**Results for films with (001) faces that contain oxygen: band gap, ionisation energy and electron affinity**

Below are band gap, ionisation energy and electron affinity for 13 films with (001) faces that contain oxygen, as obtained from calculations with WC in SIESTA. Relaxation of the structures had been done separately with PBEsol.

```
crystal,crystal structure,film,band gap (eV),ionisation energy (eV),electron affinity (eV)
BaLa2HfO6(001),P2_1/c,17.4 Å,3.37,3.801,0.43
ZrHfO4(001),P2_1,15.6 Å,3.40,4.253,0.85
Sr2TiO4(001),I4/mmm,18.8 Å,1.94,3.555,1.61
Na2SO4(001),Fddd,6.2 Å,4.98,6.860,1.88
SrWO4(001),I4_1/a,8.9 Å,4.37,6.936,2.57
LiNbO3(001),C2/c,14.7 Å,2.81,5.939,3.13
ZrTiO4(001),P2/c,7.6 Å,2.41,5.878,3.47
HfTiO4(001),P2/c,7.6 Å,2.34,5.901,3.57
SiGeN2O(001),P2_1,14.4 Å,2.80,6.428,3.63
TiO2(001),I4_1/amd,7.2 Å,1.51,6.056,4.54
ZnSiO3(001),C2/m,11.0 Å,3.04,7.694,4.65
Al2Ga2GeO8(001),C2/m,15.2 Å,1.36,6.759,5.40
MgTaNbO6(001),P-42_1m,9.2 Å,1.79,7.458,5.67
```

The highest ionisation energy in the table belongs to ZnSiO3(001) (7.694 eV), the lowest to Sr2TiO4(001) (3.555 eV). A larger electron affinity mostly goes with a higher ionisation energy in this table. Compared with Na2SO4(001), HfTiO4(001) has a larger electron affinity (3.57 eV against 1.88 eV) but a lower ionisation energy (5.901 eV against 6.860 eV), contrary to the tendency. Averaged over the 3 entries that contain hafnium, the ionisation energy is 4.652 eV, compared with 6.356 eV for the rest.